Crystals that contain cobalt: minimum optical phonon frequency and volume per atom

The table below covers 11 crystals that contain cobalt. The minimum optical phonon frequency and volume per atom in it were calculated with LDA, using VASP. The mean atomic mass isn't something we calculated. It follows directly from the formula.

<table>
<tr><th>crystal</th><th>structure</th><th>mean atomic mass (u)</th><th>min. optical phonon at Γ (cm⁻¹)</th><th>volume per atom (Å³)</th></tr>
<tr><td>CoMo</td><td>P4/mmm</td><td>77</td><td>184</td><td>12.23</td></tr>
<tr><td>VCo2Si</td><td>Heusler</td><td>49</td><td>162</td><td>10.69</td></tr>
<tr><td>AlCo2W</td><td>P4/mmm</td><td>82</td><td>159</td><td>11.66</td></tr>
<tr><td>CoGe</td><td>P2_13</td><td>66</td><td>145</td><td>11.63</td></tr>
<tr><td>AlCoNiAs</td><td>Pmc2_1</td><td>55</td><td>122</td><td>12.51</td></tr>
<tr><td>Ta2Al3Co</td><td>R-3m</td><td>84</td><td>103</td><td>14.11</td></tr>
<tr><td>Co2NiGe2</td><td>P3m1</td><td>64</td><td>98</td><td>12.16</td></tr>
<tr><td>CoOsSb4</td><td>P2/m</td><td>123</td><td>97</td><td>20.13</td></tr>
<tr><td>CoAgSb2</td><td>P-3m1</td><td>103</td><td>94</td><td>18.97</td></tr>
<tr><td>LaCo3B</td><td>Pm-3m</td><td>65</td><td>92</td><td>12.27</td></tr>
<tr><td>CoNiSn2</td><td>P4/mmm</td><td>89</td><td>70</td><td>14.76</td></tr>
</table>

For minimum optical phonon frequency, the two ends are CoMo at 184 cm⁻¹ and CoNiSn2 at 70 cm⁻¹. A crystal with a higher minimum optical phonon frequency here usually has a smaller volume per atom, though it isn't a strict rule. If you compare CoMo with CoGe, it goes against the trend. CoMo has the higher minimum optical phonon frequency (184 cm⁻¹ against 145 cm⁻¹), and still its volume per atom (12.23 Å³) is larger than that of CoGe (11.63 Å³). Going by the trend, AlCoNiAs has the higher minimum optical phonon frequency, 122 cm⁻¹ against 98 cm⁻¹ for Co2NiGe2, so one would expect the usual ordering in volume per atom. It does not hold here either, since 12.51 Å³ for AlCoNiAs is larger than 12.16 Å³ for Co2NiGe2. If you look at Co2NiGe2 and CoOsSb4, the minimum optical phonon frequency is close, 98 cm⁻¹ versus 97 cm⁻¹, but the volume per atom is 12.16 Å³ versus 20.13 Å³, which is a clear difference. For the minimum optical phonon frequency, the 3 crystals that contain nickel give a mean of 97 cm⁻¹, and all the others a mean of 130 cm⁻¹. It helps to remember that LDA tends to give slightly smaller volumes than measured, so the densities are slightly high.